For 12 point defects in crystals that contain titanium, the gap between filled and empty levels, change in volume per atom and maximum atomic spin moment were calculated with r2SCAN using the unnamed plane-wave code, and the results are given below.

```
crystal   crystal structure                      defect  gap between filled and empty levels (eV)  change in volume (%)  max. spin moment of an atom (μB)
TiO2                   C2/m                     3.12% N                                     1.208                   0.4                              0.59
SrTiO3               I4/mcm  Zn-doped, cell of 40 atoms                                     0.000                   0.5                              0.19
TiZnO3                  R3c   P-doped, cell of 40 atoms                                     1.061                   4.3                              0.38
ThTi2O6                C2/c                      25% In                                     0.556                   3.6                              0.45
MgTi2O5                Cmcm  In-doped, cell of 48 atoms                                     0.000                   1.7                              0.08
ZrTiO4               Pmc2_1   P-doped, cell of 24 atoms                                     1.207                  -1.8                              0.45
Sr2Ti3O8               C2/m  Sc-doped, cell of 26 atoms                                     0.000                   2.3                              0.20
La2Ti2O7              Fd-3m  Nb-doped, cell of 44 atoms                                     0.000                   1.2                              0.40
BaTiO3                  R3m  Si-doped, cell of 35 atoms                                     1.192                   6.1                              0.70
Ti3PbO7              P2_1/m  In-doped, cell of 44 atoms                                     0.000                  -1.0                              0.15
Ti3SnO8                Immm                     3.12% N                                     1.564                   0.7                              0.65
TiNiO3                  R-3                    12.5% Fe                                     0.366                   0.4                              3.49
```

Crystals with a larger gap between filled and empty levels mostly had a larger maximum atomic spin moment as well. P-doped ZrTiO4 and TiNiO3 with 12.5% Fe did not follow this tendency. P-doped ZrTiO4 had the larger gap between filled and empty levels of the two (1.207 eV against 0.366 eV), but its maximum atomic spin moment of 0.45 μB was smaller than the 3.49 μB of TiNiO3 with 12.5% Fe. TiNiO3 with 12.5% Fe had the largest maximum atomic spin moment in the table (3.49 μB), and In-doped MgTi2O5 had the smallest maximum atomic spin moment (0.08 μB).